### Computed outward shift of the neighbours and defect formation energy for a set of point defects in crystals that contain germanium

We begin with a table of 10 point defects in crystals that contain germanium and their outward shift of the neighbours and defect formation energy. The values come from calculations with MACE-MPA-0, carried out in MACE.

```
crystal    crystal structure                                               defect  mean outward shift of neighbours (Å)  defect formation energy (eV)
Si4GeSnC4                R3m     Ge-on-C antisite (site 3 of 4), cell of 30 atoms                                 0.453                         3.024
Si7Ge2C3                  Cm     Ge-on-C antisite (site 1 of 3), cell of 36 atoms                                 0.276                        -0.806
GeSn                wurtzite                  Sn-on-Ge antisite, cell of 36 atoms                                 0.120                         0.133
WSiGe                   I4mm                   W-on-Ge antisite, cell of 27 atoms                                 0.002                         1.457
La2SiGe                 Amm2          La vacancy (15-fold site), cell of 31 atoms                                -0.002                         2.528
Co4Si3Ge                  R3                  Co-on-Ge antisite, cell of 32 atoms                                -0.032                         0.665
SiGeSn2O8               Immm  O vacancy (next to 1 Si and 2 Sn), cell of 23 atoms                                -0.032                         4.214
SiGe4                   C2/m    Si-on-Ge antisite (site 3 of 4), cell of 30 atoms                                -0.048                         0.041
SiGe2SnO8               Cmmm  O vacancy (next to 2 Ge and 1 Sn), cell of 23 atoms                                -0.199                         3.906
Ge7C                    P3m1           Ge vacancy (site 2 of 7), cell of 31 atoms                                -0.305                         1.166
```

Of all the crystals listed, the Ge-on-C antisite in Si4GeSnC4 has the largest outward shift of the neighbours, at 0.453 Å. The smallest outward shift of the neighbours belongs to the Ge vacancy in Ge7C, at -0.305 Å. No clear connection between the outward shift of the neighbours and the defect formation energy can be seen among the crystals listed.

The defects are neutral, and their energies refer to atoms exchanged with the pure elements.